Table of distance to the site's neighbours and density of states near the Fermi level for point defects in crystals that contain nickel

Here we collect 10 point defects in crystals that contain nickel. For each, the distance to the site's neighbours and density of states near the Fermi level were calculated with PBE, using VASP.

```
crystal    crystal structure                                             defect  mean distance to neighbours (Å)  DOS within 0.4 eV of the Fermi level (states/eV per atom)
CrNiTe2                P-3m1                                           16.7% Sb                             2.71                                                      0.727
TiZnNiCu                P4mm                                           12.5% Fe                             2.75                                                      0.762
CoNi4Si10             I4/mmm                                             10% As                             2.64                                                      0.319
Fe3Co2Ni              P4/mmm    16.7% Cu, −3% biaxial strain in the (001) plane                             2.48                                                      0.944
Al3Ni2                  R-3m                                           7.14% Pd                             2.71                                                      0.694
NiIrSi2               Pmn2_1                                             25% Pt                             2.65                                                      0.212
Ni                       fcc                         Zn-doped, cell of 27 atoms                             2.51                                                      1.499
NiSi                   P2_13                                             25% Al                             2.54                                                      0.409
AlNi2As               Pmn2_1  12.5% Zn, −0.8% biaxial strain in the (001) plane                             2.57                                                      0.373
Ni2Ge               P6_3/mmc                                             25% Cd                             2.64                                                      0.659
```

The distance to the site's neighbours does not follow the density of states near the Fermi level in any clear way across this table. TiZnNiCu with 12.5% Fe has the largest distance to the site's neighbours of the table, 2.75 Å. At the other end is Fe3Co2Ni with 16.7% Cu, with 2.48 Å.